Crystals that contain nitrogen: band gaps

Using VASP 6.6.1 and r2SCAN, the band gaps were calculated for 13 crystals that contain nitrogen, as listed in the table below. The mean atomic mass needs no calculation, since the formula alone fixes it.

| crystal | mean atomic mass (u) | band gap (eV) |
|---|---|---|
| Ga2PN (P-4m2) | 46 | 0.0 |
| In4AsN3 (Amm2) | 72 | 0.0 |
| In2BiN (P-4m2) | 113 | 0.0 |
| Ta2N3 (Pnma) | 81 | 0.0 |
| Ga3Sb2N (P3m1) | 78 | 0.0 |
| Ga4As3N (Pmm2) | 65 | 0.0 |
| YN (rock salt) | 51 | 0.6 |
| Ga2PN (I-42d) | 46 | 1.8 |
| Si3C3N8 (Pm) | 17 | 2.5 |
| Ge3N4 (P6_3/m) | 39 | 2.6 |
| Al2GaN3 (P-4m2) | 28 | 3.5 |
| Si3Ge3N8 (P-6) | 30 | 3.8 |
| ScAl3N4 (P1) | 23 | 4.0 |

A larger band gap tends to come with a lower mean atomic mass in this table. It does not hold for Si3Ge3N8 and Si3C3N8. Here the crystal with the larger band gap, Si3Ge3N8 (3.8 eV against 2.5 eV), is also the one whose mean atomic mass is higher (30 u against 17 u).